# Calculated formation energy, longitudinal speed of sound and transverse speed of sound of crystals that contain niobium

The table lists the formation energy, longitudinal speed of sound and transverse speed of sound of 11 crystals that contain niobium, as calculated with MACE-MPA-0 in MACE.

```
crystal                formation energy (eV/atom)  longitudinal speed of sound (km/s)  transverse speed of sound (km/s)
Y6TaNbO14 (C2/m)                            -3.51                                6.89                               3.9
Lu2TaNbSi4O16 (P-4m2)                       -3.11                                7.30                               3.9
YTaNbInO8 (P2)                              -2.88                                5.54                               2.7
K2TaNbO6 (P4/mmm)                           -2.70                                7.42                               4.4
CsKNb2O6 (P4/mmm)                           -2.46                                7.37                               4.3
CsLiNb2O6 (P4/mmm)                          -2.39                                7.35                               4.1
TiNbMo2N4 (P3m1)                            -0.83                                8.78                               4.7
Ta3Nb3B4C2 (P-3m1)                          -0.61                                7.37                               4.3
TaNb3C4 (Pmmm)                              -0.57                                8.02                               4.5
TaNb2CoRu8 (Cm)                             -0.14                                5.83                               3.0
Nb4WSi (P4/mcc)                             -0.13                                5.14                               2.4
```

The highest transverse speed of sound in the table is found for TiNbMo2N4 (4.7 km/s), the lowest for Nb4WSi (2.4 km/s). Crystals with a higher longitudinal speed of sound tend to have a higher transverse speed of sound as well.

It should be kept in mind that the possibility of making all of these crystals is not shown by such calculations. Some of them exist only on paper.